### The change in volume per atom and distance to the site's neighbours of some point defects in crystals that contain oxygen

We calculated the change in volume per atom and distance to the site's neighbours of 7 point defects in crystals that contain oxygen with MACE-MPA-0. The calculations were run in MACE. The results are in the table.

```
crystal    crystal structure                      defect  change in volume (%)  mean distance to neighbours (Å)
HfAl2CdO6              P-3m1  Ag-doped, cell of 40 atoms                  -0.3                           2.3121
ScTaO4                  P2/c                      25% Ir                  -0.2                           1.9923
Ba2TiSnO6              Fm-3m  Bi-doped, cell of 40 atoms                   2.7                           2.2193
Mg2Zn3O5                  Cm  Ga-doped, cell of 30 atoms                   0.3                           1.9008
BaSrRu2O6               Imm2                     8.33% N                   0.0                           1.8369
TiNiO3                   R-3  Al-doped, cell of 40 atoms                  -0.8                           1.9668
LuAl3O6                   R3  In-doped, cell of 40 atoms                  -0.1                           2.2007
```

We see no clear link between the distance to the site's neighbours and the change in volume per atom here. Bi-doped Ba2TiSnO6 has the largest change in volume per atom in the table, at 2.7 %. Al-doped TiNiO3 has the smallest change in volume per atom, at -0.8 %.